# Computed values of elastic constant C44, mean nearest-neighbour distance and transverse speed of sound for crystals that contain aluminium

For 10 crystals that contain aluminium, the table gives the elastic constant C44, mean nearest-neighbour distance and transverse speed of sound as calculated with PET-OMat-S+D3(BJ) in UPET.

```
crystal	C44 (GPa)	mean nearest-neighbour distance (Å)	transverse speed of sound (km/s)
Sc2AlInN4 (R-3m)	104	2.191	4.68
Al2GaIn3P6 (P3m1)	32	2.424	3.07
Al6GaAs7 (I-4m2)	52	2.455	3.18
AlIn3S6 (R3)	23	2.465	2.51
AlGa4InAs6 (R3)	30	2.472	2.66
Al4Sb2AsP (I-42m)	44	2.472	3.02
AlIn3Sb3P (R3m)	19	2.589	2.12
AlInSbAs (P3m1)	20	2.611	2.27
Cs2NaAlCl6 (Fm-3m)	14	2.649	2.10
InAlSb2 (P3m1)	18	2.710	2.02
```

With 2.710 Å, InAlSb2 has the largest mean nearest-neighbour distance of all, while the mean nearest-neighbour distance of Sc2AlInN4, 2.191 Å, is the smallest in the table. In most cases, where the mean nearest-neighbour distance is larger, the transverse speed of sound is lower. Compare Al4Sb2AsP and AlIn3S6: the first has the larger mean nearest-neighbour distance, 2.472 Å against 2.465 Å, but its transverse speed of sound is higher, 3.02 km/s against 2.51 km/s.